The table lists the maximum shift of a host atom and outward shift of the neighbours of 7 point defects in crystals that contain caesium, calculated with SevenNet-l3i5+D3(BJ) in SevenNet.

```
crystal       crystal structure                                      defect  max. shift of a host atom (Å)  mean outward shift of neighbours (Å)
Cs2Ge2Br3Cl3                 Cm  Cl vacancy (1-fold site), cell of 29 atoms                            0.7                                -0.680
Cs2TeCl6                  Fm-3m         Te-on-Cl antisite, cell of 36 atoms                            0.2                                -0.240
Cs2PtI6                   Fm-3m                Cs vacancy, cell of 35 atoms                            0.0                                -0.025
CsPH2O4                  P2_1/m                Cs vacancy, cell of 31 atoms                            0.2                                -0.022
Cs2LiGaF6                 P-3m1                Cs vacancy, cell of 29 atoms                            0.1                                 0.043
CsBr                  rock salt                Br vacancy, cell of 31 atoms                            0.0                                 0.043
Cs2HfF6                   P-3m1                 F vacancy, cell of 26 atoms                            0.4                                 0.215
```

Sorting the crystals by outward shift of the neighbours does not produce any clear ordering in maximum shift of a host atom.